## Crystals of space group I4/mmm that contain lead compared by band gap and lattice parameter a

We take 6 crystals of space group I4/mmm that contain lead and compare their band gap and lattice parameter a, calculated with PBE+D3(BJ) using VASP 6.6.1. The mean atomic mass is not a calculated result. It follows directly from the formula. Keep in mind that PBE+D3(BJ) usually gives band gaps below the measured ones.

| crystal | band gap (eV) | mean atomic mass (u) | a (Å) |
|---|---|---|---|
| PbF4 | 1.89 | 57 | 4.3515 |
| Nb2PbBi2O9 | 1.34 | 68 | 3.9249 |
| Nb2PbAs2O9 | 1.28 | 49 | 4.0500 |
| Nb2PbSb2O9 | 1.21 | 56 | 3.8981 |
| PdPb2 | 0.00 | 174 | 3.4053 |
| PtPb2 | 0.00 | 203 | 3.4030 |

As the lattice parameter a goes up, the band gap mostly goes up with it. Compare Nb2PbAs2O9 and Nb2PbBi2O9. The lattice parameter a of Nb2PbAs2O9 is larger (4.0500 Å against 3.9249 Å), but its band gap is smaller (1.28 eV against 1.34 eV). Here only one element changes, down a group, but the band gap neither rises nor falls all the way: Nb2PbAs2O9 1.28 eV, Nb2PbSb2O9 1.21 eV, Nb2PbBi2O9 1.34 eV. The mean band gap is 1.28 eV for the 3 crystals that contain niobium and 0.63 eV for all the others.